Calculated values of maximum shift of a host atom, defect formation energy and outward shift of the neighbours, point defects in crystals that contain oxygen

Values of maximum shift of a host atom, defect formation energy and outward shift of the neighbours were calculated for 10 point defects in crystals that contain oxygen using PBEsol in Quantum ESPRESSO and are tabulated here.

| crystal | crystal structure | defect | max. shift of a host atom (Å) | defect formation energy (eV) | mean outward shift of neighbours (Å) |
|---|---|---|---|---|---|
| BaSrTi2O6 | I4mm | Ti vacancy, cell of 29 atoms | 0.2 | 15.0 | 0.11 |
| BaTiO3 | cubic perovskite | Ti vacancy, cell of 34 atoms | 0.2 | 14.4 | 0.21 |
| MgZnO2 | P3m1 | Mg vacancy (site 3 of 3), cell of 47 atoms | 0.3 | 8.3 | 0.24 |
| Sc2Si2O7 | C2/m | O vacancy (site 3 of 3), cell of 32 atoms | 0.2 | 6.0 | −0.21 |
| PbTiO3 | P4mm | O vacancy (next to 1 Ti), cell of 29 atoms | 0.5 | 5.0 | 0.41 |
| YTaO4 | P2/c | Y-on-Ta antisite, cell of 24 atoms | 0.4 | 4.1 | 0.19 |
| ZnO | Imm2 | Zn vacancy, −4.5% biaxial strain in the (110) plane, cell of 31 atoms | 0.1 | 2.4 | 0.08 |
| SiO2 | rutile | O vacancy, cell of 23 atoms | 0.1 | 2.3 | −0.05 |
| LiNbO3 | R3c | Nb-on-Li antisite, cell of 40 atoms | 0.1 | 2.3 | −0.02 |
| NaFeO2 | C2/m | Na vacancy, cell of 31 atoms | 0.2 | 1.6 | 0.12 |

The outward shift of the neighbours mostly increases along with the maximum shift of a host atom, with some exceptions. Compare the O vacancy in Sc2Si2O7 and the Zn vacancy in ZnO: the maximum shift of a host atom is 0.2 Å for the O vacancy in Sc2Si2O7 and 0.1 Å for the Zn vacancy in ZnO, so the O vacancy in Sc2Si2O7 has the larger maximum shift of a host atom. Its outward shift of the neighbours is nevertheless smaller, at −0.21 Å against 0.08 Å.

All defects are neutral. Their energies refer to atoms exchanged with the pure elements.